# Films with (110) faces: surface energy and mean nearest-neighbour distance

For 18 films with (110) faces, the surface energy and mean nearest-neighbour distance were calculated with EAM in LAMMPS and are given in the table.

| crystal | crystal structure | film | surface energy (J/m²) | mean nearest-neighbour distance (Å) |
|---|---|---|---|---|
| TiAu4(110) | I4/m | 4.6 Å | 1.149 | 2.684 |
| Co2CuPt(110) | Pmmm | 6.3 Å | 2.217 | 2.522 |
| TiFe2Mo(110) | P4/mmm | 6.3 Å | 1.978 | 2.580 |
| TaMo2(110) | Fmmm | 5.3 Å | 2.484 | 2.654 |
| W(110) | bcc | 11.2 Å | 2.306 | 2.684 |
| Ta2W(110) | P4/mmm | 6.9 Å | 2.118 | 2.771 |
| AuPd(110) | P4/nmm | 4.0 Å | 1.327 | 2.694 |
| NiAg3(110) | P4/mmm | 4.0 Å | 1.092 | 2.629 |
| CoNi2Pd2(110) | I4mm | 3.7 Å | 1.759 | 2.503 |
| TiAl(110) | P4/mmm | 10.0 Å | 1.177 | 2.807 |
| Ni5Pt(110) | Pmmm | 8.4 Å | 2.061 | 2.487 |
| CuAu(110) | P4/mmm | 8.2 Å | 1.413 | 2.625 |
| ZrAlCu2(110) | Heusler | 8.7 Å | 1.644 | 2.670 |
| CoPt(110) | P4/mmm | 11.3 Å | 2.555 | 2.588 |
| Zr2Cu(110) | C2/m | 9.0 Å | 1.393 | 2.756 |
| TaCo2Ag(110) | Heusler | 6.4 Å | 1.514 | 2.556 |
| PdPt(110) | I4_1/amd | 8.4 Å | 2.198 | 2.657 |
| Ru(110) | fcc | 6.7 Å | 2.902 | 2.674 |

Sorting by the mean nearest-neighbour distance does not bring the surface energy into any recognisable order. For W(110) and AuPd(110), the mean nearest-neighbour distance is almost the same (2.684 Å, 2.694 Å), whereas the surface energy is clearly different (2.306 J/m², 1.327 J/m²).